### Crystals that contain gallium and their calculated density and band gap

This brief covers 10 crystals that contain gallium. Their density and band gap, as listed in the table, were calculated with PBEsol in Quantum ESPRESSO.

| crystal | structure | density (g/cm³) | band gap (eV) |
|---|---|---|---|
| GaAlAs2 | Pmc2_1 | 4.5 | 0.979 |
| NaLiGa2Te4 | P-42_1m | 4.5 | 0.000 |
| GaAl3N4 | Pm-3m | 5.0 | 1.768 |
| Ga4As3P | P3m1 | 5.0 | 0.628 |
| ScGa2InN4 | P-42m | 5.7 | 1.751 |
| AlGa5SbN5 | P3m1 | 5.8 | 0.000 |
| AlGaIn2AsN3 | Amm2 | 5.8 | 0.000 |
| ScGa2N3 | Immm | 6.2 | 1.668 |
| Ti4GaSn | P-6m2 | 6.3 | 0.000 |
| TiGaAu | half-Heusler | 9.6 | 0.648 |

ScGa2InN4 (density 5.7 g/cm³, band gap 1.751 eV) and AlGaIn2AsN3 (density 5.8 g/cm³, band gap 0.000 eV) are nearly matched in the first property and distinct in the second. Comparing density with band gap across the table reveals no clear trend. Band gaps calculated with PBEsol are usually smaller than measured values.